The volume per atom, formation energy and net spin moment per atom of 10 crystals of space group P2_1/c are listed below. They were computed with VASP 6.6.1, using PBE+U.

```
crystal    volume per atom (Å³)  formation energy (eV/atom)  net moment per atom (μB)
Cs2KCoO3                  22.98                      −1.489                     0.000
Rb3NiO3                   20.54                      −1.305                     0.000
Rb2MnFeF8                 16.06                      −2.904                     0.083
Mn2TeO4                   15.37                      −1.760                     0.000
NaVF4                     13.75                      −3.198                     0.333
Li2FeS2O8                 12.31                      −2.112                     0.000
La2FeCoO6                 12.29                      −2.745                     0.100
Ca2FeReO6                 12.06                      −2.567                     0.300
Mn2FeReO6                 11.24                      −1.898                     0.000
TiVO4                     11.13                      −2.942                     0.167
```

In most cases, a larger net spin moment per atom goes with a lower formation energy. Ca2FeReO6 and Rb2MnFeF8 go against this tendency. The net spin moment per atom of Ca2FeReO6 is larger, 0.300 μB against 0.083 μB. Yet its formation energy is higher, −2.567 eV/atom against −2.904 eV/atom.

Not every crystal here has been made. Calculations of this kind cannot tell whether it can be. Some are known only on paper.